Listed below are the band gap and lattice parameter a of 17 crystals of space group I-42m that contain oxygen. All values were calculated at the LDA level, with CP2K used throughout.

| crystal | band gap (eV) | a (Å) |
|---|---|---|
| K3VO4 | 3.7 | 5.454 |
| Al2SnPbO6 | 0.4 | 5.276 |
| Zn2AlAgO4 | 0.2 | 4.728 |
| Ti2InAgO6 | 1.0 | 5.292 |
| YTi2AgO6 | 1.3 | 5.253 |
| Cs3VO4 | 3.2 | 5.952 |
| AlCd2AgO4 | 0.0 | 5.012 |
| LaYSc2O6 | 3.1 | 5.535 |
| LaSn2O6 | 0.0 | 5.527 |
| ZrSn3O8 | 2.0 | 4.996 |
| ZrAl2PbO6 | 1.8 | 5.157 |
| TiAl2PbO6 | 0.8 | 5.158 |
| LaTi2O6 | 0.0 | 5.376 |
| Zr3SnO8 | 4.0 | 5.037 |
| KAg2AsO4 | 0.0 | 5.837 |
| KLaTi2O6 | 1.9 | 5.421 |
| ScTi2AgO6 | 1.5 | 5.172 |

No clear relation between the band gap and the lattice parameter a is apparent in this table. Averaged over the 3 crystals that contain zirconium, the band gap is 2.6 eV. For the remaining crystals, the average is 1.2 eV.